Set out below are the distance to the site's neighbours and change in volume per atom of 13 point defects in crystals that contain tin. Every value was calculated with UPET, using PET-OMAD-S.

\begin{tabular}{lrrrr}
\hline
crystal & crystal structure & defect & mean distance to neighbours (Å) & change in volume (\%) \\
\hline
NaSn5 & P-42\_1m & 10\% Cd & 2.89 & -2.5 \\
Cu3Ag3Sn2 & Pm & 8.33\% Ni & 2.80 & -1.6 \\
Si7SnC8 & Cm & 12.5\% N & 1.94 & -0.8 \\
GeSn & Imm2 & 20\% In & 2.74 & -0.7 \\
Si4Sn & R-3m & P-doped, cell of 30 atoms & 2.38 & -0.4 \\
Si5SnC6 & P3m1 & Sb-doped, cell of 48 atoms & 2.07 & -0.1 \\
Cu2ZnSnS4 & I-42m & Lu-doped, cell of 32 atoms & 2.50 & 0.4 \\
Ge5Sn3 & Pmc2\_1 & 5\% As & 2.61 & 0.6 \\
Si3Ge2Sn2C3 & P3m1 & B-doped, cell of 30 atoms & 1.93 & 0.7 \\
Si4Ge3Sn & R3m & Bi-doped, cell of 32 atoms & 2.66 & 0.9 \\
Si7Sn3 & R3m & 14.3\% As & 2.43 & 1.6 \\
CuAuSn2 & P312 & 16.7\% Ag & 2.83 & 1.6 \\
SnO2 & rutile & 6.25\% Ge & 2.45 & 8.3 \\
\hline
\end{tabular}

As far as these crystals are concerned, the distance to the site's neighbours and the change in volume per atom seem to vary independently. Consider Si7Sn3 with 14.3% As and SnO2 with 6.25% Ge. Their distances to the site's neighbours are nearly equal, 2.43 Å against 2.45 Å, whereas their changes in volume per atom, 1.6 % against 8.3 %, are not. For the other crystals the mean distance to the site's neighbours is 2.63 Å, while for the 3 that contain carbon it is 1.98 Å.